This section looks at 9 crystals of space group R3m. For each of them, the effective electron mass, elastic constant C13 and Debye temperature were calculated with PBEsol, using VASP.

```
crystal      electron mass (mₑ)  C13 (GPa)  elastic Debye temperature (K)
ZnSiN2                    0.224         96                          667.5
Zr2Si3GeN8                0.222        133                          643.2
Mg2BeCd2Te5               0.123         29                          180.1
ZnS                       0.170         46                          353.4
BaPH                      0.426         24                          255.8
MgZnO2                    0.243         84                          465.5
MgZn2CdS4                 0.172         46                          297.3
MgZnCd3Te5                0.083         28                          171.8
Ti2NiPtGe2                2.354        105                          386.5
```

There is a general tendency for the elastic constant C13 and the Debye temperature to rise together, so a higher elastic constant C13 usually comes with a higher Debye temperature. Zr2Si3GeN8 departs from this tendency: its elastic constant C13 is higher than that of ZnSiN2 (133 GPa against 96 GPa), yet its Debye temperature is lower (643.2 K against 667.5 K).

The 3 crystals that contain cadmium have a mean Debye temperature of 216.4 K, while the others have a mean Debye temperature of 462.0 K. The Debye temperature ranges from 171.8 K for MgZnCd3Te5 up to 667.5 K for ZnSiN2.